Here are 10 films with (11-20) faces. For each I give the minimum direct gap and ionisation energy as I calculated them at the PBE+D3(BJ) level with GPAW 26.7.0. The atomic positions and cells were taken from a prior PBEsol relaxation.

| crystal | crystal structure | film | minimum direct gap (eV) | ionisation energy (eV) |
|---|---|---|---|---|
| Al2PN(11-20) | R3m | 8.6 Å | 1.0 | 4.97 |
| InAuTe2(11-20) | P3m1 | 9.1 Å | 0.9 | 5.05 |
| GaAgTeSe(11-20) | P3m1 | 5.8 Å | 1.3 | 5.30 |
| GaSb(11-20) | wurtzite | 6.5 Å | 0.9 | 4.76 |
| MgZn2CdS4(11-20) | P3m1 | 3.9 Å | 3.1 | 6.33 |
| GaAlN2(11-20) | P3m1 | 4.7 Å | 1.7 | 5.46 |
| InBP2(11-20) | R3m | 7.3 Å | 0.8 | 4.99 |
| SiGe2Sn(11-20) | R3m | 6.2 Å, H-capped | 1.5 | 4.59 |
| CdSnBiSb(11-20) | R3m | 4.7 Å | 0.7 | 4.52 |
| Cd2SeS(11-20) | R3m | 8.4 Å | 1.6 | 5.86 |

MgZn2CdS4(11-20) comes out on top in ionisation energy at 6.33 eV, while CdSnBiSb(11-20) sits at the bottom with 4.52 eV. Where the ionisation energy is higher, the minimum direct gap is mostly larger as well. InAuTe2(11-20) and SiGe2Sn(11-20) don't fit the trend. Although InAuTe2(11-20) has the higher ionisation energy (5.05 eV versus 4.59 eV), its minimum direct gap is smaller: 0.9 eV against 1.5 eV. If I take only the 3 crystals that contain cadmium, the ionisation energy averages 5.57 eV. The others average 5.02 eV.